# Data brief on films with (001) faces: minimum direct gap, electron affinity and ionisation energy

For 11 films with (001) faces, I give the minimum direct gap, electron affinity and ionisation energy below. These are calculated values, obtained with PBEsol as implemented in Quantum ESPRESSO.

| crystal | crystal structure | film | minimum direct gap (eV) | electron affinity (eV) | ionisation energy (eV) |
|---|---|---|---|---|---|
| La2O3(001) | P-3m1 | 6.0 Å | 4.0 | 1.722 | 5.6 |
| ZnSi2SnO6(001) | C2/c | 5.1 Å | 4.0 | 2.813 | 6.8 |
| ZrHfO4(001) | P2_1/c | 8.0 Å | 3.4 | 2.987 | 6.4 |
| Si(001) | C2/m | 4.7 Å, H-capped | 1.9 | 3.492 | 5.2 |
| PbI2(001) | rutile | 4.7 Å | 2.5 | 3.595 | 6.1 |
| ScInN2(001) | I4_1/amd | 6.8 Å | 0.7 | 3.773 | 3.9 |
| SiGe(001) | C2/m | 13.4 Å, H-capped | 1.1 | 3.796 | 4.7 |
| Ge(001) | diamond | 21.3 Å, H-capped | 0.4 | 3.958 | 4.4 |
| ZrO2(001) | Pnma | 9.7 Å | 3.5 | 4.047 | 7.5 |
| Sc2TaNbO8(001) | Immm | 3.4 Å | 2.4 | 4.247 | 6.4 |
| Cd2P3I(001) | C2/c | 7.4 Å | 0.4 | 4.541 | 4.8 |

I see a tendency for a higher ionisation energy to go with a larger minimum direct gap. It is not without exceptions. Compare ZrHfO4(001) with La2O3(001): ZrHfO4(001) has the higher ionisation energy (6.4 eV versus 5.6 eV), but a minimum direct gap (3.4 eV) that is smaller than that of La2O3(001) (4.0 eV).